### Crystals that contain tellurium compared by density of states near the Fermi level and formation energy

For 8 crystals that contain tellurium, the density of states near the Fermi level and formation energy were calculated with optPBE-vdW, using VASP. The results are collected in the table that follows. The mean atomic mass in the table is not a result of the calculations. It follows directly from the chemical formula.

\begin{tabular}{lrrrr}
\hline
crystal & structure & DOS within 0.2 eV of the Fermi level (states/eV per atom) & formation energy (eV/atom) & mean atomic mass (u) \\
\hline
ZnInBiTe & R3m & 0.05 & -0.161 & 129 \\
ScInGe2Te5 & P3m1 & 0.17 & -0.438 & 105 \\
Ga2TeSe2 & R3m & 0.32 & -0.325 & 85 \\
AgBi3As2Te2 & P-4m2 & 0.34 & 0.102 & 142 \\
La2BiTe & I4\_1/amd & 0.57 & -1.381 & 154 \\
HfMoTe2S2 & P-6m2 & 0.60 & -0.647 & 99 \\
ZrMoTe2S2 & P-6m2 & 0.65 & -0.702 & 84 \\
TiMoTe2S2 & P-6m2 & 0.76 & -0.670 & 77 \\
\hline
\end{tabular}

Broadly speaking, formation energy and density of states near the Fermi level move in opposite directions in this table. The tendency does not hold everywhere. For AgBi3As2Te2, the formation energy is 0.102 eV/atom, above the -0.438 eV/atom of ScInGe2Te5, but the density of states near the Fermi level of AgBi3As2Te2, 0.34 states/eV per atom, is higher than that of ScInGe2Te5, 0.17 states/eV per atom.

Also at odds with the trend are TiMoTe2S2 and La2BiTe. The formation energy of TiMoTe2S2, -0.670 eV/atom, is higher than that of La2BiTe, -1.381 eV/atom, whereas the density of states near the Fermi level of TiMoTe2S2, 0.76 states/eV per atom, is higher than the 0.57 states/eV per atom found for La2BiTe. Averaged over the 3 crystals that contain sulfur, the density of states near the Fermi level is 0.67 states/eV per atom. For the remainder, the average is 0.29 states/eV per atom. The sequence TiMoTe2S2 0.76 states/eV per atom, ZrMoTe2S2 0.65 states/eV per atom, HfMoTe2S2 0.60 states/eV per atom exchanges one element for the next one down its group, and the density of states near the Fermi level decreases steadily along the way. Of all the entries, TiMoTe2S2 shows the highest density of states near the Fermi level and ZnInBiTe the lowest: 0.76 states/eV per atom against 0.05 states/eV per atom.